Crystals of space group Fmm2, band gap on the k-point mesh, formation energy and maximum atomic spin moment

The 9 crystals of space group Fmm2 in the table are listed with their band gap on the k-point mesh, formation energy and maximum atomic spin moment. These were obtained from calculations with PBE+U in VASP 6.6.1. Gaps under 0.1 eV are given as zero.

| crystal | gap on the k-point mesh (eV) | formation energy (eV/atom) | max. spin moment of an atom (μB) |
|---|---|---|---|
| Sr4ScMn2O9 | 0.0 | -2.86 | 3.58 |
| Sr4Mn2TlO9 | 0.0 | -2.48 | 3.54 |
| Sr4Co6SO16 | 1.2 | -2.02 | 2.94 |
| Ba4Cr6MoO16 | 1.4 | -2.38 | 2.84 |
| Ca4Ni6WO16 | 1.8 | -1.74 | 2.07 |
| Ca4Ni6MoO16 | 1.8 | -1.75 | 2.06 |
| Sr4Ni6MoO16 | 1.8 | -1.77 | 2.04 |
| Ba4Ni6MoO16 | 1.6 | -1.78 | 2.04 |
| Ba4V3O10 | 0.5 | -2.91 | 1.01 |

- The formation energy and the band gap on the k-point mesh tend to rise together.
- An exception: Sr4Mn2TlO9, with a higher formation energy than Ba4V3O10 (-2.48 eV/atom against -2.91 eV/atom), has a band gap on the k-point mesh of 0.0 eV, which is smaller than the 0.5 eV of Ba4V3O10.
- The formation energy ranges from -2.91 eV/atom for Ba4V3O10 to -1.74 eV/atom for Ca4Ni6WO16.
- Of the crystals in the table, 4 contain nickel. Their mean formation energy is -1.76 eV/atom, against -2.53 eV/atom for the remaining ones.
- The values Ca4Ni6MoO16 -1.75 eV/atom, Sr4Ni6MoO16 -1.77 eV/atom, Ba4Ni6MoO16 -1.78 eV/atom show the formation energy falling at every step down the group.